The following 9 crystals that contain aluminium were calculated with SevenNet-0. The program was SevenNet. The table shows their elastic constant C13, elastic constant C33 and shear modulus. The column for mean atomic mass is taken from the formula alone, not from the calculations.

<table>
<tr><th>crystal</th><th>structure</th><th>mean atomic mass (u)</th><th>C13 (GPa)</th><th>C33 (GPa)</th><th>shear modulus (GPa)</th></tr>
<tr><td>AlInBiSb</td><td>R3m</td><td>118.1</td><td>26</td><td>51.36</td><td>11.56</td></tr>
<tr><td>AlGa5As5P</td><td>P3m1</td><td>65.1</td><td>38</td><td>117.42</td><td>28.80</td></tr>
<tr><td>Al5SbP2N2</td><td>R3m</td><td>34.7</td><td>65</td><td>154.65</td><td>24.55</td></tr>
<tr><td>Al5AsP4</td><td>I-4m2</td><td>33.4</td><td>69</td><td>116.84</td><td>32.82</td></tr>
<tr><td>AlIn2N3</td><td>P6_3mc</td><td>49.8</td><td>86</td><td>268.23</td><td>60.40</td></tr>
<tr><td>Al3AsN2</td><td>P3m1</td><td>30.6</td><td>91</td><td>293.75</td><td>41.84</td></tr>
<tr><td>Zn2AlIn3O8</td><td>R-3m</td><td>45.0</td><td>99</td><td>239.57</td><td>55.56</td></tr>
<tr><td>Ti3Al3C5</td><td>P6_3/mmc</td><td>25.9</td><td>106</td><td>322.06</td><td>116.71</td></tr>
<tr><td>Al2CuIrRu2</td><td>P4/mmm</td><td>85.3</td><td>191</td><td>228.89</td><td>48.57</td></tr>
</table>

A trend is visible. Crystals with a higher elastic constant C13 mostly show a higher shear modulus. Compare Al2CuIrRu2 and AlIn2N3. The elastic constant C13 of Al2CuIrRu2 is higher, at 191 GPa against 86 GPa. Yet its shear modulus is lower: 48.57 GPa against 60.40 GPa. The 3 crystals that contain phosphorus have a mean elastic constant C13 of 57 GPa. For the others, the mean is 100 GPa.